SevenNet calculations with SevenNet-0 gave the density, mean nearest-neighbour distance and Young's modulus of the 17 crystals of three elements set out in the table. No calculation was needed for the mean atomic mass, which is fixed by the formula.

```
crystal             mean atomic mass (u)  density (g/cm³)  mean nearest-neighbour distance (Å)  Young's modulus (GPa)
ZnBe3O4 (Amm2)                     19.55              3.8                                 1.67                    205
MgAl2O4 (spinel)                   20.32              3.5                                 1.94                    226
SnC3O8 (C2)                        23.56              4.0                                 1.43                    136
MoSiO4 (Cmmm)                      31.34              5.3                                 1.84                    218
Zr2CO (Fd-3m)                      52.61              6.9                                 2.31                    209
CrWSi4 (Cmmm)                      58.03              7.5                                 2.55                    204
TiCo6Mo (P4/mmm)                   62.18              8.9                                 2.53                    148
NbSeO (Cmmm)                       62.63              6.2                                 2.22                    122
TaMo3C4 (Pm-3m)                    64.61             10.0                                 2.20                    143
Hf3WO8 (P-4m2)                     70.61             10.6                                 2.09                    136
HfCu2Si2 (I4/mmm)                  72.35              8.4                                 2.42                     96
WSiGe (Pmmn)                       94.85             10.8                                 2.63                    140
PbSnS2 (P4/mmm)                    97.51              6.2                                 2.96                     56
AlInTe3 (P6_3/mmc)                104.92              5.4                                 2.81                     13
LaGaIn (P-6m2)                    107.82              6.7                                 2.95                     15
In8NiAg3 (P422)                   108.41              8.1                                 2.83                      8
SrPtRu (Imma)                     127.92             10.7                                 2.83                    111
```

There is a general tendency in the table for a higher Young's modulus to go with a lower mean atomic mass, although it does not hold for every pair. Compare TiCo6Mo and SnC3O8. Although TiCo6Mo has the higher Young's modulus (148 GPa, with 136 GPa for SnC3O8), its mean atomic mass is higher, at 62.18 u against 23.56 u. The same happens with WSiGe and NbSeO. With 140 GPa for WSiGe against 122 GPa for NbSeO, WSiGe has the higher Young's modulus, and still its mean atomic mass (94.85 u) is higher than that of NbSeO (62.63 u). The highest Young's modulus in the table belongs to MgAl2O4 (226 GPa), and the lowest to In8NiAg3 (8 GPa).